The table lists the shear modulus, density and mean nearest-neighbour distance of 10 crystals of four elements, calculated with PET-OMat-S in UPET.

```
crystal      structure  shear modulus (GPa)  density (g/cm³)  mean nearest-neighbour distance (Å)
Ta3Nb2VN6           Pm               216.67           11.216                               2.1832
YScGaN3           P3m1                53.66            5.669                               2.2646
Rb2Ge2I3Cl3       Pmmm                10.53            3.673                               2.9677
Hf2Ti4CN         P-3m1                45.98            7.863                               2.3505
Ga2InAsP2        I-4m2                36.58            4.579                               2.4523
Ca3Ag3As2P       P-62c                37.27            5.407                               2.8107
HfVMo2O8          C222                31.25            5.817                               1.9931
IrRuW2O10           Cm                86.23            7.208                               1.9036
TaIr2RuO8         Cmm2                91.48            9.776                               1.9937
ScTaFeCo          P4mm                70.04            9.500                               2.6402
```

As a tendency, the density is higher for the crystals with a higher shear modulus. Ca3Ag3As2P and HfVMo2O8 run against this tendency. The shear modulus is 37.27 GPa for Ca3Ag3As2P and 31.25 GPa for HfVMo2O8, but the density of Ca3Ag3As2P, 5.407 g/cm³, is lower than that of HfVMo2O8, 5.817 g/cm³. The mean shear modulus is 126.06 GPa for the 3 crystals that contain tantalum and 43.07 GPa for all others. The highest shear modulus belongs to Ta3Nb2VN6 (216.67 GPa). The lowest belongs to Rb2Ge2I3Cl3 (10.53 GPa).